Maximum atomic spin moment and density for a set of crystals that contain ruthenium

This table holds calculated maximum atomic spin moment and density for 10 crystals that contain ruthenium. The calculations were done in GPAW at the PBE level.

```
crystal            structure  max. spin moment of an atom (μB)  density (g/cm³)
HfRu3             Cu3Au type                             0.000            13.00
RhRu               CsCl type                             0.186            11.74
CoPdRu2               P4/mmm                             1.103            11.40
LiTlRu2               I4/mmm                             1.034            10.84
AgPtRu4               P4/mmm                             0.653            10.65
Cd3CoAgRu3              P4mm                             1.546            10.13
RuPbO3      cubic perovskite                             1.246             9.36
MnRuAs                 P-62m                             3.516             8.62
Sr2HfRuO6               I4/m                             1.405             6.93
BaSr2Ru3O9              Cmmm                             1.306             6.63
```

The highest density in the table belongs to HfRu3, at 13.00 g/cm³. The lowest belongs to BaSr2Ru3O9, at 6.63 g/cm³. On the whole, a higher density goes together with a smaller maximum atomic spin moment in this table. The tendency does not hold for CoPdRu2 and AgPtRu4. With 11.40 g/cm³ against 10.65 g/cm³, CoPdRu2 has the higher density, but with 1.103 μB against 0.653 μB, its maximum atomic spin moment is larger. Likewise, Cd3CoAgRu3 does not follow the tendency when set beside BaSr2Ru3O9. Although Cd3CoAgRu3 has a higher density than BaSr2Ru3O9 (10.13 g/cm³ and 6.63 g/cm³), its maximum atomic spin moment is larger, at 1.546 μB against 1.306 μB for BaSr2Ru3O9. Averaged over the 3 crystals that contain oxygen, the density is 7.64 g/cm³. The remaining crystals give a mean of 10.91 g/cm³.

Whether each of these crystals can be made is not something these calculations answer. Some of them exist only on paper.